### Computed density, bulk modulus, Young's modulus and volume per atom for crystals of space group P1

For 13 crystals of space group P1, the density, bulk modulus, Young's modulus and volume per atom come from calculations with PET-MAD-S 1.6 in UPET 0.3.1. The table collects them.

| crystal | density (g/cm³) | bulk modulus (GPa) | Young's modulus (GPa) | volume per atom (Å³) |
|---|---|---|---|---|
| Ta2NbW3C5 | 14.20 | 301.9 | 374.93 | 11.3 |
| Si4Ge4Sn3Pb | 5.17 | 58.2 | 78.73 | 25.8 |
| Al4B2P5N | 2.67 | 109.9 | 183.99 | 15.5 |
| Mg4Si2GeSnN8 | 4.05 | 156.4 | 230.34 | 11.7 |
| ZrHfTi2S8 | 4.60 | 96.4 | 112.87 | 18.7 |
| ZnCdHgTe3 | 6.41 | 41.5 | 43.43 | 32.9 |
| Sc3Ga4InN8 | 5.12 | 156.4 | 170.28 | 13.0 |
| Si8GeSnC10 | 4.04 | 196.2 | 385.57 | 11.0 |
| AlInB6As4P4 | 4.35 | 117.2 | 199.64 | 15.0 |
| Al2GaInSb4 | 4.92 | 47.7 | 63.04 | 30.6 |
| GaInAu2S6 | 5.59 | 26.6 | 43.59 | 22.9 |
| Si4Ge4SnPb3 | 5.94 | 54.8 | 64.16 | 26.6 |
| W2MoSi5Ge | 9.22 | 192.6 | 348.39 | 13.5 |

The Young's modulus is highest for Si8GeSnC10 (385.57 GPa) and lowest for ZnCdHgTe3 (43.43 GPa). As a tendency, the Young's modulus is higher in crystals whose bulk modulus is higher.

Sc3Ga4InN8 and AlInB6As4P4 break the tendency. With 156.4 GPa, Sc3Ga4InN8 has a higher bulk modulus than AlInB6As4P4, which has 117.2 GPa. Yet the Young's modulus of Sc3Ga4InN8, 170.28 GPa, is lower than that of AlInB6As4P4, 199.64 GPa. Of the crystals in the table, 3 contain gallium. They average 92.30 GPa in Young's modulus. The remaining crystals average 202.21 GPa.